## Calculated formation energy, density and volume per atom for crystals of space group R-3m that contain sulfur

Here we compare formation energy, density and volume per atom for 12 crystals of space group R-3m that contain sulfur. The values come from calculations with MACE-MPA-0, run in MACE 0.3.16. The formula fixes the mean atomic mass. It is not an output of the calculations.

| crystal | formation energy (eV/atom) | density (g/cm³) | volume per atom (Å³) | mean atomic mass (u) |
|---|---|---|---|---|
| RbPt2S3 | -0.69 | 6.252 | 25.3 | 95.3 |
| Sn2SeS3 | -0.38 | 4.606 | 24.8 | 68.8 |
| HgSn3S4 | -0.31 | 5.928 | 24.0 | 85.6 |
| KPt2S3 | -0.69 | 6.119 | 23.8 | 87.6 |
| Hg2SeS | -0.01 | 9.142 | 23.3 | 128.1 |
| Cd4TeS3 | -0.44 | 6.154 | 22.7 | 84.2 |
| Cd2SeS | -0.49 | 6.266 | 22.3 | 84.0 |
| ZrHfS4 | -1.34 | 6.004 | 18.3 | 66.3 |
| Zn2SeS | -0.46 | 5.601 | 17.9 | 60.4 |
| CoCuS2 | -0.29 | 4.838 | 16.0 | 46.6 |
| MnNiS2 | -0.35 | 4.969 | 14.9 | 44.4 |
| Li2Pd3SN8 | 0.90 | 5.373 | 10.5 | 34.1 |

In most cases, the volume per atom is larger when the mean atomic mass is higher. This is a tendency, not a law. One exception is Hg2SeS compared with Sn2SeS3. The mean atomic mass of Hg2SeS is higher (128.1 u against 68.8 u). Its volume per atom, 23.3 Å³, is still smaller than the 24.8 Å³ of Sn2SeS3. Volume per atom spans from 10.5 Å³ for Li2Pd3SN8 to 25.3 Å³ for RbPt2S3. So RbPt2S3 has the largest volume per atom and Li2Pd3SN8 the smallest volume per atom.